## Computed values of electron affinity, band gap and ionisation energy for films that contain gallium

The table below lists the electron affinity, band gap and ionisation energy of 12 films that contain gallium, calculated with PBE+D3 in CP2K. The geometries were not relaxed in these calculations but taken from an earlier relaxation with PBE.

| crystal | crystal structure | film | electron affinity (eV) | band gap (eV) | ionisation energy (eV) |
|---|---|---|---|---|---|
| GaInBi2(11-20) | P3m1 | 9.4 Å | 3.9 | 0.49 | 4.35 |
| GaInAsN(11-20) | R3m | 7.4 Å | 4.3 | 0.21 | 4.50 |
| AlGa3Bi2As2(010) | Cm | 10.8 Å | 4.1 | 0.44 | 4.52 |
| GaInSbP(11-20) | R3m | 8.6 Å | 4.0 | 0.86 | 4.82 |
| GaInSb2(11-20) | P3m1 | 6.8 Å | 4.3 | 0.57 | 4.88 |
| Al2Ga2InSb5(100) | Imm2 | 4.5 Å | 3.7 | 1.18 | 4.91 |
| GaInAs2(11-20) | R3m | 8.4 Å | 4.0 | 0.94 | 4.95 |
| GaAlAs2(11-20) | R3m | 8.1 Å | 4.1 | 1.14 | 5.20 |
| Ga2AsP(11-20) | R3m | 6.0 Å | 4.8 | 0.42 | 5.25 |
| Ga2SbP(11-20) | P3m1 | 4.1 Å | 3.8 | 1.55 | 5.32 |
| Al3Ga2As2P3(11-20) | R3m | 7.9 Å | 4.3 | 1.28 | 5.53 |
| Ga2O3(10-11) | R-3c | 6.3 Å | 5.2 | 2.37 | 7.59 |

The largest band gap in the table belongs to Ga2O3(10-11), at 2.37 eV. The smallest belongs to GaInAsN(11-20), at 0.21 eV. A higher ionisation energy generally goes together with a larger band gap in this table. Ga2AsP(11-20) and GaInSbP(11-20) run against this tendency. Ga2AsP(11-20) has the higher ionisation energy of the two (5.25 eV against 4.82 eV), yet its band gap is smaller (0.42 eV against 0.86 eV). Although the ionisation energy is almost identical for Ga2AsP(11-20) and Ga2SbP(11-20), at 5.25 eV and 5.32 eV, their band gap differs markedly: 0.42 eV against 1.55 eV.